Below are 11 crystals that contain silicon, each with its maximum zone-centre phonon frequency without LO shift and shear modulus as calculated with PET-OMat-S in UPET.

<table>
<tr><th>crystal</th><th>structure</th><th>max. phonon at Γ, no LO shift (cm⁻¹)</th><th>shear modulus (GPa)</th></tr>
<tr><td>CoPtSi</td><td>half-Heusler</td><td>367.2</td><td>65</td></tr>
<tr><td>CoPt2IrSi4</td><td>Pm</td><td>450.6</td><td>87</td></tr>
<tr><td>ZrHfSi2</td><td>P2_1/m</td><td>388.9</td><td>89</td></tr>
<tr><td>PtIr3Si3Ge</td><td>Pm</td><td>417.2</td><td>80</td></tr>
<tr><td>Mn4Co2SiGe</td><td>P-4m2</td><td>333.8</td><td>101</td></tr>
<tr><td>Si9Pb</td><td>I-4</td><td>487.5</td><td>51</td></tr>
<tr><td>Si9C</td><td>Cm</td><td>709.2</td><td>66</td></tr>
<tr><td>W2MoSi4Ge2</td><td>C2</td><td>397.0</td><td>114</td></tr>
<tr><td>TaNiSi2</td><td>I4/mmm</td><td>298.5</td><td>39</td></tr>
<tr><td>Mo2SiGe3</td><td>Pm</td><td>369.3</td><td>96</td></tr>
<tr><td>CoPd2Si6</td><td>Immm</td><td>345.1</td><td>18</td></tr>
</table>

The highest maximum zone-centre phonon frequency without LO shift belongs to Si9C (709.2 cm⁻¹), the lowest to TaNiSi2 (298.5 cm⁻¹). The maximum zone-centre phonon frequency without LO shift does not follow the shear modulus in any clear way here. A close match in shear modulus (65 GPa for CoPtSi, 66 GPa for Si9C) comes with a clear difference in maximum zone-centre phonon frequency without LO shift (367.2 cm⁻¹ for CoPtSi, 709.2 cm⁻¹ for Si9C).